### Worked example: maximum shift of a host atom, defect formation energy and outward shift of the neighbours of point defects in crystals that contain magnesium

Consider the 19 point defects in crystals that contain magnesium in the table below, whose maximum shift of a host atom, defect formation energy and outward shift of the neighbours have been obtained from MACE-MPA-0 calculations run in MACE 0.3.16.

```
crystal,crystal structure,defect,max. shift of a host atom (Å),defect formation energy (eV),mean outward shift of neighbours (Å)
Mg14SnSb,Amm2,"Sn-on-Mg antisite (site 1 of 7), cell of 32 atoms",0.02,-0.39,0.02
MgZnSeS,P3m1,"Se-on-S antisite (site 3 of 3), cell of 48 atoms",0.08,0.08,0.08
YMgAg,P-62m,"Mg vacancy, cell of 26 atoms",0.11,1.37,-0.01
LiMgBi,half-Heusler,"Mg vacancy, cell of 23 atoms",0.12,1.00,-0.12
Mg3Sb2,P-3m1,"Mg vacancy (6-fold site), cell of 29 atoms",0.12,0.74,0.08
MgAl2O4,spinel,"Mg vacancy, cell of 27 atoms",0.12,8.74,0.10
MgCuP,Pnma,"Cu vacancy, cell of 23 atoms",0.15,0.35,-0.04
MgSiO3,C2/m,"O vacancy (next to 1 Si), cell of 29 atoms",0.20,6.35,-0.19
KMgH3,cubic perovskite,"Mg vacancy, cell of 39 atoms",0.22,3.25,0.22
MgZn5O6,R3,"O vacancy (site 3 of 4), cell of 23 atoms",0.24,4.79,-0.17
Mg2SiGeO6,R3,"Ge vacancy, cell of 39 atoms",0.34,10.57,0.17
MgZnSi2O6,R3,"Mg vacancy, cell of 39 atoms",0.35,6.66,0.06
Mg3ZnO4,Pm,"O vacancy (site 2 of 4), cell of 31 atoms",0.36,5.92,-0.09
MgZn4CdO6,P3m1,"Zn vacancy (site 3 of 4), cell of 35 atoms",0.44,4.29,0.29
Mg4TeSe3,Cm,"Se-on-Mg antisite (site 2 of 4), cell of 32 atoms",0.48,3.43,0.06
MgIn2O4,spinel,"O vacancy, cell of 27 atoms",0.51,5.13,0.07
Mg2Zn3S5,R3m,"S vacancy (site 5 of 5), cell of 29 atoms",0.72,4.01,-0.37
CaMg3H8,Immm,"Mg vacancy (site 2 of 2), cell of 23 atoms",0.80,2.93,-0.09
MgHgS2,R3m,"S vacancy (next to 1 Hg and 3 Mg), cell of 27 atoms",1.28,2.44,-0.10
```

Of all the crystals in the table, the Zn vacancy in MgZn4CdO6 has the largest outward shift of the neighbours, 0.29 Å, and the S vacancy in Mg2Zn3S5 the smallest, -0.37 Å. In this set of crystals, knowing the maximum shift of a host atom tells us little about the outward shift of the neighbours.

The defects are neutral, and their energies refer to atoms exchanged with the pure elements.